This section looks at 7 antimony-doped crystals. For each of them, the change in volume per atom, substitution energy and distance to the site's neighbours were calculated with PET-OMat-S, using UPET.

```
crystal   crystal structure                      defect  change in volume (%)  substitution energy (eV)  mean distance to neighbours (Å)
Si3Sn                  P3m1  Sb-doped, cell of 36 atoms                   0.0                      0.30                            2.600
Si4GeSn3                 P2  Sb-doped, cell of 32 atoms                   0.2                      0.20                            2.726
In2AsP               Pmn2_1  Sb-doped, cell of 32 atoms                   1.4                      0.44                            2.808
ZnCd3Se4              P-43m  Sb-doped, cell of 32 atoms                   1.6                      1.99                            2.708
BeCd3S4               P-43m  Sb-doped, cell of 32 atoms                   2.7                      2.67                            2.429
ZnS                     R3m  Sb-doped, cell of 30 atoms                   2.9                      3.05                            2.558
Si2SnN4              P2_1/m  Sb-doped, cell of 28 atoms                   3.9                      5.23                            1.984
```

When the crystals are compared, those with a higher substitution energy usually show a smaller distance to the site's neighbours, though there may be exceptions. Sb-doped In2AsP and Sb-doped Si3Sn go against this tendency. Sb-doped In2AsP has the higher substitution energy of the two (0.44 eV against 0.30 eV), but its distance to the site's neighbours (2.808 Å) is larger than that of Sb-doped Si3Sn (2.600 Å).